Density, elastic constant C13 and Young's modulus of crystals of space group R3m that contain phosphorus

The table lists density, elastic constant C13 and Young's modulus for 8 crystals of space group R3m that contain phosphorus, calculated with PBE in VASP 6.6.1.

| crystal | density (g/cm³) | C13 (GPa) | Young's modulus (GPa) |
|---|---|---|---|
| Al5As2PN2 | 3.285 | 57.7 | 73.30 |
| AlGaSbP | 4.065 | 28.7 | 92.03 |
| AlInP2 | 3.598 | 36.7 | 96.63 |
| Al2Ga3As4P | 4.272 | 30.7 | 103.53 |
| Al4InP5 | 2.865 | 40.1 | 109.04 |
| Al3Ga2AsP4 | 3.254 | 37.1 | 116.90 |
| GaAlP2 | 3.156 | 37.9 | 122.60 |
| B4P3N | 3.007 | 52.4 | 320.52 |

Of the crystals listed, Al2Ga3As4P has the highest density (4.272 g/cm³) and Al4InP5 the lowest density (2.865 g/cm³). A higher elastic constant C13 generally goes with a lower density in this set. Al5As2PN2 departs from this. Its elastic constant C13 is higher than that of Al4InP5 (57.7 GPa against 40.1 GPa), yet its density is higher (3.285 g/cm³ against 2.865 g/cm³).